The following table holds Young's modulus, Poisson's ratio and elastic constant C12 of 12 crystals that contain tin, as computed with PET-OMat-S in UPET. The column of mean atomic mass comes from the chemical formula alone.

```
crystal                Young's modulus (GPa)  mean atomic mass (u)  Poisson's ratio  C12 (GPa)
NiAgAu4Sn6 (P3m1)                       54.9                   139           0.3693         62
SiSn4 (R-3m)                            57.5                   101           0.2525         23
InNiSn (half-Heusler)                   90.4                    97           0.3071         52
Ge6SnPb (P3m1)                          43.5                    95           0.3407         24
Sn3As4 (P-43m)                          67.3                    94           0.1994         23
Cu2AgSn (P-6m2)                         38.8                    88           0.4200         81
Mn6InSn (P-6m2)                        139.3                    70           0.2842         73
MgNi2Sn (Heusler)                      122.4                    65           0.3188         98
VGaSnC (P3m1)                           84.6                    63           0.3427         75
Sc2Al2Sn (P4/mbm)                       67.0                    53           0.3431         92
Mg2SnS3 (P-3m1)                         98.3                    44           0.2448         38
MgSnN2 (P-4m2)                         162.5                    43           0.2763         34
```

We see a general tendency for a higher elastic constant C12 to go with a higher Poisson's ratio. Not every pair follows the pattern. For MgNi2Sn and NiAgAu4Sn6, the elastic constants C12 are 98 GPa and 62 GPa, so MgNi2Sn has the higher elastic constant C12, yet the Poisson's ratios are 0.3188 and 0.3693, and the Poisson's ratio of MgNi2Sn is the lower one. The comparison of Mn6InSn with Ge6SnPb yields a further exception. Here Mn6InSn shows the higher elastic constant C12, 73 GPa against 24 GPa for Ge6SnPb, and still its Poisson's ratio is lower, namely 0.2842 rather than 0.3407. The Poisson's ratio is highest for Cu2AgSn (0.4200) and lowest for Sn3As4 (0.1994).